I used VASP 6.6.1 with r2SCAN to calculate the effective electron mass, density and volume per atom for 9 crystals that contain yttrium. The table gives the values I obtained.

| crystal | electron mass (mₑ) | density (g/cm³) | volume per atom (Å³) |
|---|---|---|---|
| YSc2AlO6 (R32) | 0.558 | 4.181 | 11.985 |
| Y3AlN4 (Pm) | 0.357 | 4.635 | 15.662 |
| YAlInN3 (Imm2) | 0.191 | 6.304 | 11.973 |
| YAlIn2N4 (I-4) | 0.271 | 5.667 | 14.709 |
| YSc2AlN4 (I4/mmm) | 0.297 | 4.665 | 11.650 |
| YSc3Al2O9 (P3m1) | 1.239 | 4.347 | 10.740 |
| YSc2AlN4 (P4/mmm) | 0.246 | 4.630 | 11.737 |
| Y2O3 (P-42_1c) | 0.529 | 4.209 | 17.818 |
| Sr2YSbO6 (Fm-3m) | 0.379 | 5.575 | 14.354 |

When I compared the effective electron mass with the density, a larger effective electron mass was most of the time linked to a lower density. I noticed at least one case that does not fit. With 0.379 mₑ, the effective electron mass of Sr2YSbO6 is larger than the 0.246 mₑ of YSc2AlN4 (P4/mmm), but the density of Sr2YSbO6 is higher, at 5.575 g/cm³ against 4.630 g/cm³. I found the largest effective electron mass for YSc3Al2O9, at 1.239 mₑ, while the smallest belongs to YAlInN3, at 0.191 mₑ.